Crystals that contain indium: calculated effective electron mass and minimum direct gap

Listed below are 13 crystals that contain indium together with their effective electron mass and minimum direct gap, as calculated with rev-vdW-DF2 in CP2K. Before these calculations, all structures were relaxed with r2SCAN. Only the mean atomic mass is not a calculated quantity here. It is determined by the chemical formula.

| crystal | structure | electron mass (mₑ) | mean atomic mass (u) | minimum direct gap (eV) |
|---|---|---|---|---|
| In2Sn2O7 | Fd-3m | 0.138 | 52.64 | 0.6 |
| GaInS3 | C2/m | 0.115 | 56.14 | 0.6 |
| Cs3RbLi2In2I12 | R3m | 0.408 | 112.53 | 1.0 |
| Sc3InN4 | C2/c | 0.415 | 38.21 | 1.1 |
| InI | Cmcm | 0.230 | 120.86 | 1.3 |
| In2Ge2O7 | Fd-3m | 0.186 | 44.26 | 1.5 |
| Sc3AlInN5 | R3m | 0.475 | 34.67 | 1.6 |
| Sc3Al2InN6 | C2 | 0.471 | 32.31 | 1.7 |
| Sc5InN6 | Cm | 0.545 | 35.30 | 1.8 |
| ScInN2 | Pmmn | 0.857 | 46.95 | 1.9 |
| Cs3RbLi2In2Br12 | R3m | 0.506 | 84.33 | 2.1 |
| In2SiF6 | Fm-3m | 0.528 | 41.30 | 3.8 |
| Cs3RbLi2In2F12 | R3m | 0.671 | 47.78 | 5.4 |

In this set, no crystal exceeds ScInN2 in effective electron mass (0.857 mₑ), and none falls below GaInS3 (0.115 mₑ). There is a general tendency for the minimum direct gap to be larger where the effective electron mass is larger. One exception is Cs3RbLi2In2I12: its effective electron mass of 0.408 mₑ is larger than that of In2Ge2O7 (0.186 mₑ), but its minimum direct gap, 1.0 eV, is smaller than the 1.5 eV of In2Ge2O7. For the 5 crystals that contain scandium, the effective electron mass averages 0.553 mₑ. The other crystals in the table average 0.348 mₑ.